Computed shear modulus, elastic constant C11, formation energy and elastic constant C33 for crystals that contain sulfur

The table below gives the shear modulus, elastic constant C11, formation energy and elastic constant C33 for 9 crystals that contain sulfur, all of them calculated with LDA in the unnamed plane-wave code. Calculations of this kind do not show whether all of these crystals can be made, and some of them exist only on paper.

```
crystal	structure	shear modulus (GPa)	C11 (GPa)	formation energy (eV/atom)	C33 (GPa)
MnZnS2	P4/mmm	52	161.3	-0.50	179.67
ScAlGa2S6	R3	36	155.0	-1.13	149.81
Hg3TeS2	I4/mmm	25	107.4	-0.10	140.10
GaInSeS	R3m	20	92.6	-0.57	36.44
Sn2SeS3	R-3m	27	79.3	-0.46	93.04
Cd6TeSe3S2	P3m1	16	79.0	-0.54	91.24
BiPS4	I-4	9	63.9	-0.32	33.84
Cs2RbTaS8	I-42m	11	48.5	-0.97	45.08
InMo3S3	P6_3/m	28	41.3	-0.63	339.19
```

The elastic constant C33 and the shear modulus broadly go together in this table. A higher elastic constant C33 usually comes with a higher shear modulus. The trend breaks down for Hg3TeS2 relative to Sn2SeS3. Its elastic constant C33 is higher, at 140.10 GPa against 93.04 GPa, but its shear modulus is lower, at 25 GPa against 27 GPa. In this set, the elastic constant C33 is highest for InMo3S3 and lowest for BiPS4, at 339.19 GPa and 33.84 GPa respectively.